## Results for crystals that contain tellurium: formation energy, band gap and density

For 11 crystals that contain tellurium, the formation energy, band gap and density were calculated with r2SCAN+D3(BJ) in VASP. The results are given below. Unlike the other columns, the mean atomic mass follows from the formula alone.

```
crystal      structure  formation energy (eV/atom)  band gap (eV)  density (g/cm³)  mean atomic mass (u)
MoTeS           P6_3mc                      -0.626            0.6            6.692                 85.20
TiTe2             Pa-3                      -0.597            0.0            6.201                101.02
Ga2In4TeSe5         Cm                      -0.597            0.7            5.380                 93.43
Ga3Te2S           C2/m                      -0.508            1.3            4.875                 82.74
Pt2TeS3          P-3m1                      -0.460            0.2            8.167                102.32
CrGeTe3            R-3                      -0.316            0.5            5.995                101.49
InSbTe3           P2/m                      -0.257            0.0            6.449                123.88
Bi2Sb2Te5Se         Pm                      -0.221            0.5            6.938                137.85
Bi4TeSe          P-3m1                      -0.147            0.0            8.884                173.75
AlPTe4            I222                      -0.063            0.0            4.595                 94.73
Te2C              R-3c                       1.123            1.2            4.279                 89.07
```

There is an inverse tendency: where the mean atomic mass is higher, the band gap is usually smaller. Bi2Sb2Te5Se is an exception to this: its mean atomic mass is higher than that of TiTe2 (137.85 u against 101.02 u), yet its band gap is larger (0.5 eV against 0.0 eV). Likewise, Pt2TeS3 has a higher mean atomic mass than AlPTe4 (102.32 u and 94.73 u), while its band gap of 0.2 eV is larger than the 0.0 eV found for AlPTe4.